What follows is a table of 9 crystals that contain lithium with their maximum atomic spin moment, density and volume per atom, each value calculated with PBEsol in VASP.

```
crystal                max. spin moment of an atom (μB)  density (g/cm³)  volume per atom (Å³)
LiGdAg2 (P4/mmm)                                   6.91            7.639                  20.6
LiTbSn (half-Heusler)                              5.73            6.772                  23.3
Li3Nd2Ag (R-3m)                                    3.39            5.223                  22.1
LiMn3Fe2O8 (R3m)                                   3.40            5.172                   9.4
Cs2LiMoF6 (Fm-3m)                                  2.50            5.084                  15.8
LiMnAgS2 (I-4m2)                                   3.86            4.596                  16.9
RbLiMn3O6 (C2)                                     3.55            4.372                  12.2
LiNiPO4 (Pnma)                                     1.61            3.946                   9.7
LiVPO5 (Aem2)                                      0.97            3.216                  10.9
```

The density and the maximum atomic spin moment broadly go together here, so that a higher density usually comes with a larger maximum atomic spin moment. An example that does not follow the pattern is Li3Nd2Ag, whose density of 5.223 g/cm³ exceeds the 4.596 g/cm³ of LiMnAgS2, while the maximum atomic spin moment of Li3Nd2Ag (3.39 μB) is smaller than that of LiMnAgS2 (3.86 μB). The density ranges from 3.216 g/cm³ for LiVPO5 up to 7.639 g/cm³ for LiGdAg2.